Here are the density and lattice parameter a I calculated for 10 crystals of space group P-4m2 that contain tin, using WC as implemented in SIESTA. The mean atomic mass follows from the formula of each crystal and is not one of the calculated results.

| crystal | density (g/cm³) | mean atomic mass (u) | a (Å) |
|---|---|---|---|
| SiSnC2 | 5.40 | 42.7 | 3.328 |
| SiGeSn2C4 | 5.88 | 48.3 | 3.370 |
| Si3Sn | 3.57 | 50.7 | 4.050 |
| GeSnC2 | 6.32 | 53.8 | 3.412 |
| Si2GeSn | 4.19 | 61.9 | 4.105 |
| Ni3Ag3Sn2 | 9.91 | 92.1 | 4.331 |
| LiAgSnSb2 | 5.74 | 95.4 | 4.748 |
| LiInSnSb2 | 4.90 | 96.8 | 4.650 |
| LiHgSnSb2 | 6.33 | 114.0 | 4.961 |
| LiTlSnSb2 | 5.58 | 114.7 | 4.632 |

LiHgSnSb2 comes out with the largest lattice parameter a in the table (4.961 Å), and SiSnC2 with the smallest lattice parameter a (3.328 Å). The mean atomic mass follows the lattice parameter a fairly well, in the sense that crystals whose lattice parameter a is larger mostly have a higher mean atomic mass too.

An example that does not follow the pattern is LiAgSnSb2, whose lattice parameter a of 4.748 Å exceeds the 4.632 Å of LiTlSnSb2, while the mean atomic mass of LiAgSnSb2 (95.4 u) is lower than that of LiTlSnSb2 (114.7 u). If you separate out the 3 crystals that contain carbon, their mean lattice parameter a is 3.370 Å, against 4.497 Å for the remaining ones. These calculations do not settle whether each of these crystals can be made, and some of them exist only on paper.